### Results for crystals of space group Pm: maximum zone-centre phonon frequency without LO shift, minimum optical phonon frequency and Young's modulus

This entry records the maximum zone-centre phonon frequency without LO shift, minimum optical phonon frequency and Young's modulus of 10 crystals of space group Pm. The values came from MACE-MPA-0 calculations run in MACE 0.3.16.

| crystal | max. phonon at Γ, no LO shift (cm⁻¹) | min. optical phonon at Γ (cm⁻¹) | Young's modulus (GPa) |
|---|---|---|---|
| Ti3NbB4 | 620.69 | 201 | 402 |
| ZrTi3Si2Ge2 | 391.08 | 125 | 214 |
| Ti4Ni3RuSi4 | 379.31 | 116 | 207 |
| Al4Ni3Pt | 362.91 | 97 | 161 |
| Fe2NiPtB4 | 638.51 | 92 | 183 |
| Al2Ga2SbP3 | 414.79 | 70 | 98 |
| Zr3HfS8 | 328.89 | 63 | 88 |
| Pd2Pt2SiGe3 | 325.50 | 53 | 124 |
| HfW3Si3Ge | 408.31 | 36 | 181 |
| NiAg2PtSi4 | 350.84 | 28 | 70 |

- The table showed a tendency for the Young's modulus to be higher in crystals whose minimum optical phonon frequency was higher.
- Al2Ga2SbP3 and HfW3Si3Ge were one exception. Although Al2Ga2SbP3 had the higher minimum optical phonon frequency (70 cm⁻¹, against 36 cm⁻¹ for HfW3Si3Ge), its Young's modulus of 98 GPa was lower than the 181 GPa of HfW3Si3Ge.
- Averaged over the 3 crystals that contain titanium, the Young's modulus was 274 GPa, against 129 GPa for the rest.
- Of the crystals in the table, Ti3NbB4 had the highest Young's modulus (402 GPa) and NiAg2PtSi4 the lowest Young's modulus (70 GPa).